### Results for crystals that contain gallium: volume per atom and formation energy

Each row of the table is one of 11 crystals that contain gallium. The columns hold volume per atom and formation energy, and these were computed in VASP 6.6.1 with PBEsol.

\begin{tabular}{lrr}
\hline
crystal & volume per atom (Å³) & formation energy (eV/atom) \\
\hline
Ti3V3GaGe (R3) & 14.300 & -0.32 \\
ScGaIn2N4 (R-3m) & 11.454 & -0.45 \\
AlGa2InAsP3 (Cm) & 22.014 & -0.36 \\
LaGaBi2Br3 (P4/mmm) & 32.793 & -0.68 \\
Ga2InAs3 (R3) & 24.460 & -0.25 \\
GaIn3Tl4C6 (Pm) & 17.362 & 1.25 \\
ScGaIn2Te6 (P-6m2) & 32.249 & -0.30 \\
GaIn6As6N (R3m) & 25.854 & -0.02 \\
Y2Ga3InN6 (P31m) & 14.153 & -0.71 \\
GaTlSb2 (P4/mmm) & 25.779 & 0.10 \\
GaAuBi2 (P4/mmm) & 23.676 & 0.08 \\
\hline
\end{tabular}

Put the formation energy column next to the volume per atom column and no pattern appears. In this set there is no clear link between them. The 3 crystals that contain nitrogen have a mean volume per atom of 17.154 Å³. For the rest, the mean is 24.079 Å³. The largest volume per atom in this set belongs to LaGaBi2Br3, and the smallest volume per atom belongs to ScGaIn2N4. Their values are 32.793 Å³ and 11.454 Å³.